Calculated minimum direct gaps of 11 crystals that contain oxygen. Method HSEsol, program VASP 6.6.1. Geometries come from a relaxation with PBEsol. Mean atomic mass: from the formula, not from the calculations. These calculations do not show whether all of these crystals can be made. Some exist only on paper.

```
crystal                    mean atomic mass (u)  minimum direct gap (eV)
SiO2 (I4_1/amd)                            20.0                      8.9
Li3SbO4 (Pmn2_1)                           25.8                      4.4
Ca2TiSnO6 (Amm2)                           34.3                      5.2
MgSnO3 (R-3)                               38.2                      4.5
ZrAl2PbO6 (P4/mmm)                         44.8                      3.9
YCuO2 (R-3m)                               46.1                      4.2
Sr2ZrSnO6 (P4/mmm)                         48.1                      5.5
BaZrO3 (cubic perovskite)                  55.3                      4.9
Ta2O5 (Cmmm)                               63.1                      4.1
La2SO2 (P-3m1)                             68.4                      4.4
HfO2 (P2_12_12)                            70.2                      5.3
```

Here, knowing minimum direct gap says little about mean atomic mass. Ca2TiSnO6 and HfO2 have nearly the same minimum direct gap (5.2 eV, 5.3 eV) but clearly different mean atomic mass (34.3 u, 70.2 u).